### Maximum shift of a host atom, defect formation energy and outward shift of the neighbours, point defects in crystals that contain oxygen

Maximum shift of a host atom, defect formation energy and outward shift of the neighbours were calculated for 12 point defects in crystals that contain oxygen with SevenNet-l3i5 in SevenNet 0.13.0 and are collected below.

\begin{tabular}{lrrrrr}
\hline
crystal & crystal structure & defect & max. shift of a host atom (Å) & defect formation energy (eV) & mean outward shift of neighbours (Å) \\
\hline
GeSnO4 & I4\_1md & O vacancy (next to 2 Ge and 1 Sn), cell of 35 atoms & 0.3 & 3.9 & 0.02 \\
GeSn3O8 & Immm & O vacancy (site 2 of 3), cell of 23 atoms & 0.2 & 3.9 & -0.01 \\
Al3GaO6 & Cm & O vacancy (site 1 of 6), cell of 29 atoms & 0.5 & 5.2 & -0.07 \\
AlGaO3 & C2/m & Al-on-Ga antisite, cell of 30 atoms & 0.1 & -2.9 & -0.06 \\
Li16Nb2N8O & R-3 & N vacancy (site 1 of 2), cell of 26 atoms & 0.4 & 4.2 & 0.11 \\
Li2PNO2 & Cmc2\_1 & N vacancy, cell of 47 atoms & 0.2 & 2.9 & -0.14 \\
Ba2SrTi3O9 & Pm & Ba vacancy (site 1 of 2), cell of 29 atoms & 0.1 & 8.3 & 0.02 \\
Y2Ti2O7 & Fd-3m & Ti vacancy, cell of 43 atoms & 0.4 & 14.8 & 0.24 \\
BaHfSO2 & P4mm & O vacancy, cell of 29 atoms & 0.2 & 6.6 & 0.20 \\
HfTi3O8 & P2/m & Ti vacancy (site 1 of 2), cell of 23 atoms & 0.9 & 13.4 & 0.30 \\
Bi2SeO2 & I4/mmm & Se-on-Bi antisite, cell of 25 atoms & 0.2 & 2.8 & -0.13 \\
LuGaO3 & Cm & Lu vacancy (6-fold site), cell of 29 atoms & 0.5 & 11.1 & 0.21 \\
\hline
\end{tabular}

In most rows a larger outward shift of the neighbours goes with a higher defect formation energy. The O vacancy in GeSnO4 vs the O vacancy in Al3GaO6: the outward shift of the neighbours of the O vacancy in GeSnO4 is larger (0.02 Å vs -0.07 Å), its defect formation energy lower (3.9 eV vs 5.2 eV). Contrary to the trend. Of all entries, the Ti vacancy in Y2Ti2O7 has the highest defect formation energy and the Al-on-Ga antisite in AlGaO3 the lowest (14.8 eV and -2.9 eV). The defects considered carry no charge, and their energies assume atoms exchanged with the pure elements.